### Calculated values of band gaps for crystals of space group Pmn2_1 that contain oxygen

This table holds calculated values, not measured ones: the band gaps of 8 crystals of space group Pmn2_1 that contain oxygen, obtained with r2SCAN+rVV10 in VASP. The crystal structures used here had already been relaxed with rev-vdW-DF2. The mean atomic mass is given by the formula and does not depend on the calculations.

```json
[
  {"crystal": "MoSO6", "band gap (eV)": 0.0, "mean atomic mass (u)": 28},
  {"crystal": "MoTeO6", "band gap (eV)": 0.0, "mean atomic mass (u)": 40},
  {"crystal": "MoSeO6", "band gap (eV)": 0.0, "mean atomic mass (u)": 34},
  {"crystal": "WMoO6", "band gap (eV)": 1.5, "mean atomic mass (u)": 47},
  {"crystal": "SnO", "band gap (eV)": 1.7, "mean atomic mass (u)": 67},
  {"crystal": "SnPbO2", "band gap (eV)": 1.7, "mean atomic mass (u)": 89},
  {"crystal": "GeSnO2", "band gap (eV)": 1.8, "mean atomic mass (u)": 56},
  {"crystal": "PbO", "band gap (eV)": 2.0, "mean atomic mass (u)": 112}
]
```

The mean band gap is 0.4 eV for the 4 crystals that contain molybdenum and 1.8 eV for all other crystals here. Crystals with a larger band gap mostly have a higher mean atomic mass as well. The tendency does not hold for GeSnO2 and SnPbO2. The band gap of GeSnO2 is 1.8 eV and that of SnPbO2 is 1.7 eV, but the mean atomic mass of GeSnO2, 56 u, is lower than the 89 u of SnPbO2.